Band gap and effective electron mass of crystals of four elements: calculated values

This table holds calculated band gap and effective electron mass for 8 crystals of four elements. The calculations used PBE+rVV10L and were run in VASP. For the structures, I used the result of a relaxation with r2SCAN done before these runs.

| crystal | band gap (eV) | electron mass (mₑ) |
|---|---|---|
| CaMgNCl (I-4m2) | 1.3 | 0.2 |
| CaMgNF (I-4m2) | 0.7 | 0.2 |
| ZrHfPb2O6 (Fm-3m) | 2.4 | 0.3 |
| CaMgHN (I-4m2) | 1.3 | 0.4 |
| Sr2ZrHfO6 (Fm-3m) | 3.5 | 0.5 |
| Ba2ZrHfO6 (Fm-3m) | 3.4 | 0.5 |
| Ca2ZrHfO6 (Fm-3m) | 3.5 | 0.5 |
| K2NaAsCl6 (Fm-3m) | 3.1 | 0.5 |

Crystals that contain magnesium (3 of them) average 1.1 eV in band gap, while the others average 3.2 eV. Crystals with a larger effective electron mass mostly have a larger band gap as well. The tendency does not hold for CaMgHN and ZrHfPb2O6. With 0.4 mₑ against 0.3 mₑ, CaMgHN has the larger effective electron mass, but its band gap, 1.3 eV, is smaller than that of ZrHfPb2O6, 2.4 eV.